This screening covers 8 carbon-doped crystals. For each crystal, the change in volume per atom, distance to the site's neighbours and substitution energy were computed at the MACE-MPA-0 level using MACE.

| crystal | crystal structure | defect | change in volume (%) | mean distance to neighbours (Å) | substitution energy (eV) |
|---|---|---|---|---|---|
| YSc2In2N5 | Imm2 | C-doped, cell of 30 atoms | 0.61 | 2.3216 | 2.65 |
| Ta5NbN6 | Pmm2 | C-doped, cell of 24 atoms | 0.40 | 2.2281 | 1.95 |
| Ag5Pb2O6 | P-31m | C-doped, cell of 26 atoms | −0.81 | 2.1775 | 4.95 |
| Fe2B | I4/mcm | C-doped, cell of 24 atoms | −0.56 | 2.1547 | 1.83 |
| Ti2AlN | P6_3/mmc | C-doped, cell of 32 atoms | 0.53 | 2.0982 | 1.80 |
| Ge3Sn3N8 | P-6 | C-doped, cell of 28 atoms | 0.52 | 2.0952 | 1.97 |
| AlGa2AsN2 | P3m1 | C-doped, cell of 24 atoms | −0.01 | 2.0048 | 1.71 |
| Al5AsP4 | R3m | C-doped, cell of 30 atoms | −3.23 | 2.0036 | 1.71 |

The 3 crystals that contain aluminium have a mean substitution energy of 1.74 eV. For the others, the mean is 2.67 eV. The distance to the site's neighbours generally increases with the substitution energy. This holds for most, though not necessarily all, of the crystals. An example against the trend is C-doped Ge3Sn3N8. Its substitution energy of 1.97 eV exceeds the 1.83 eV of C-doped Fe2B. Its distance to the site's neighbours of 2.0952 Å is nonetheless smaller than that of C-doped Fe2B, which is 2.1547 Å.